Here are 7 crystals of four elements with their effective hole masses. These values come from mBJ calculations run in VASP 6.6.1. Before these calculations, the structures had been relaxed with a different method, r2SCAN. Unlike the other columns, the mean atomic mass is simply worked out from the formula.

| crystal | mean atomic mass (u) | hole mass (mₑ) |
|---|---|---|
| ZnGeAsP (I2_12_12_1) | 61 | 0.22 |
| SrTi2PbO6 (P4/mmm) | 49 | 0.59 |
| LaTiNO2 (Pmma) | 47 | 0.64 |
| MgZn2CdO4 (R3m) | 41 | 1.22 |
| Sr3HfTi2O9 (P-3m1) | 45 | 1.37 |
| YScAl4N6 (Cm) | 27 | 1.54 |
| Zr2HfTiO8 (Cmm2) | 45 | 2.42 |

There is a general tendency for the mean atomic mass to be lower when the effective hole mass is larger, but it is a tendency, not a strict rule. Compare Zr2HfTiO8 with MgZn2CdO4. Although Zr2HfTiO8 has the larger effective hole mass, 2.42 mₑ against 1.22 mₑ, its mean atomic mass of 45 u is higher than that of MgZn2CdO4, 41 u. If you sort by effective hole mass, Zr2HfTiO8 comes out on top with 2.42 mₑ and ZnGeAsP at the bottom with 0.22 mₑ.